Computed density, minimum direct gap and volume per atom of crystals of space group P-3m1 that contain selenium

For 13 crystals of space group P-3m1 that contain selenium, the table gives the density, minimum direct gap and volume per atom. The values come from calculations with r2SCAN+rVV10, carried out in the unnamed code.

```
crystal     density (g/cm³)  minimum direct gap (eV)  volume per atom (Å³)
Sc2Ge2Se5               5.0                    0.942                 23.33
ZrHf2Se6                6.7                    1.384                 25.35
Ga2SeS                  4.5                    1.789                 23.06
Zr3HfSe8                5.9                    0.773                 25.53
SnPb2Se3                7.5                    0.169                 28.24
HgSnPb4Se6              8.2                    0.416                 27.53
HfSnSe4                 6.6                    1.335                 25.82
Mg2PbSe2S               5.6                    2.156                 22.12
W2SeS3                  8.0                    1.746                 18.73
ZrSnSe4                 5.6                    1.269                 25.98
SnPb2Te2Se              7.6                    0.530                 31.60
In2SeS                  5.1                    1.030                 27.95
PtSnSe4                 7.3                    1.208                 23.83
```

Of all crystals in the table, Mg2PbSe2S has the largest minimum direct gap, at 2.156 eV. The smallest minimum direct gap belongs to SnPb2Se3, at 0.169 eV. As a rule, a larger volume per atom goes with a smaller minimum direct gap, though the rule need not hold for every pair. Compare HfSnSe4 with Sc2Ge2Se5. The volume per atom is 25.82 Å³ for HfSnSe4 and 23.33 Å³ for Sc2Ge2Se5. The minimum direct gap, however, is 1.335 eV for HfSnSe4 and 0.942 eV for Sc2Ge2Se5, so it is larger for HfSnSe4. Averaged over the 4 crystals that contain sulfur, the minimum direct gap is 1.680 eV. For the remaining crystals the mean is 0.892 eV. With a volume per atom of 28.24 Å³, SnPb2Se3 is close to In2SeS at 27.95 Å³. Its minimum direct gap of 0.169 eV, however, lies well apart from the 1.030 eV of In2SeS.